Table of maximum atomic spin moment and gap between filled and empty levels for point defects in crystals that contain oxygen

Calculated with r2SCAN in VASP, the maximum atomic spin moment and gap between filled and empty levels of 6 point defects in crystals that contain oxygen are set out below.

```
crystal  crystal structure                      defect  max. spin moment of an atom (μB)  gap between filled and empty levels (eV)
Ni2SiO4             spinel                     3.12% C                             1.667                                       1.3
YAlO3                  R32  Hf-doped, cell of 40 atoms                             0.435                                       0.9
SiO2                P3_221                    16.7% Sb                             0.234                                       0.8
Li2O          antifluorite                     2.5% Cd                             0.191                                       0.6
GeO2                  Pbcn                      25% Ag                             0.358                                       0.0
ZrO2              P4_2/nmc  Sc-doped, cell of 24 atoms                             0.079                                       0.0
```

The maximum atomic spin moments and gaps between filled and empty levels broadly rise together: crystals with a larger maximum atomic spin moment mostly show a larger gap between filled and empty levels. GeO2 with 25% Ag is an exception: its maximum atomic spin moment is larger than that of Li2O with 2.5% Cd (0.358 μB against 0.191 μB), yet its gap between filled and empty levels is smaller (0.0 eV against 0.6 eV).